### Crystals of three elements: Poisson's ratio, mean nearest-neighbour distance, minimum optical phonon frequency and bulk modulus

Set: 16 crystals of three elements. Quantities: Poisson's ratio, mean nearest-neighbour distance, minimum optical phonon frequency and bulk modulus. Source: SevenNet-0+D3(BJ) calculations in SevenNet.

```
crystal          structure  Poisson's ratio  mean nearest-neighbour distance (Å)  min. optical phonon at Γ (cm⁻¹)  bulk modulus (GPa)
TiNiSi        half-Heusler             0.38                                 2.39                           233.17                 162
MgPbO2                P4mm             0.28                                 2.10                           155.27                  34
Al2AsP                 R3m             0.33                                 2.38                            95.22                  87
Ru4SiGe3                R3             0.38                                 2.43                            85.34                 152
AlGaS3                  Cm             0.32                                 2.30                            72.96                  76
Th2SeN2             I4/mmm             0.36                                 2.55                            55.40                  89
In2Pb2O5              Ima2             0.33                                 2.18                            47.47                  74
Sn3Se4S2                Cm             0.32                                 2.66                            40.29                  37
SnSiO4                  P2             0.27                                 1.72                            37.85                  24
In5Sb4As              Imm2             0.37                                 2.76                            32.02                  43
BiSbTe3               P2/m             0.36                                 3.05                            31.25                  43
In5As4P                R3m             0.33                                 2.61                            30.29                  54
AlAuSe2             Pmn2_1             0.30                                 2.44                            30.12                  34
ZrHf3Se8             P-42m             0.44                                 2.69                            20.04                 106
Ga4TeSe3              P3m1             0.29                                 2.48                            18.71                  29
CsBaI3    cubic perovskite             0.37                                 3.57                            10.43                  29
```

The Poisson's ratio spans from 0.27 for SnSiO4 to 0.44 for ZrHf3Se8. In most cases, where the bulk modulus is higher, the Poisson's ratio is higher. AlGaS3 goes against this. Its bulk modulus is higher than that of CsBaI3 (76 GPa against 29 GPa). Yet its Poisson's ratio is lower (0.32 against 0.37). The 3 crystals that contain oxygen have a mean Poisson's ratio of 0.29. The rest average 0.35.